## Table of density and mean nearest-neighbour distance for crystals of the CsCl type

For 11 crystals of the CsCl type, the density and mean nearest-neighbour distance were calculated with LAK using VASP 6.6.1, and the results are collected in the table below. The mean atomic mass in the table is not a calculated result but follows directly from the chemical formula.

```
crystal  mean atomic mass (u)  density (g/cm³)  mean nearest-neighbour distance (Å)
GaCo                    64.33            8.897                                2.498
AlNi                    42.84            5.877                                2.505
LiCu                    35.24            4.518                                2.563
CrMo                    73.97            8.698                                2.637
WMo                    139.90           14.161                                2.772
HfRu                   139.78           13.334                                2.828
HfIr                   185.36           17.233                                2.852
LuAu                   185.97           13.877                                3.069
YHg                    144.75            8.977                                3.264
NaIn                    68.91            4.183                                3.288
SrCd                   100.02            4.714                                3.577
```

The density and the mean atomic mass broadly move together: crystals with a higher density mostly show a higher mean atomic mass. Compare GaCo with SrCd: the former has the higher density, at 8.897 g/cm³ against 4.714 g/cm³, but its mean atomic mass of 64.33 u is lower than the 100.02 u of SrCd. Although the atoms of SrCd are heavier than those of GaCo, SrCd has the lower density, because its volume per atom of 35.233 Å³ exceeds the 12.007 Å³ of GaCo. For GaCo, the density is 8.897 g/cm³ and the mean atomic mass 64.33 u. For YHg, the figures are 8.977 g/cm³ and 144.75 u, so a similar density comes with a clearly different mean atomic mass.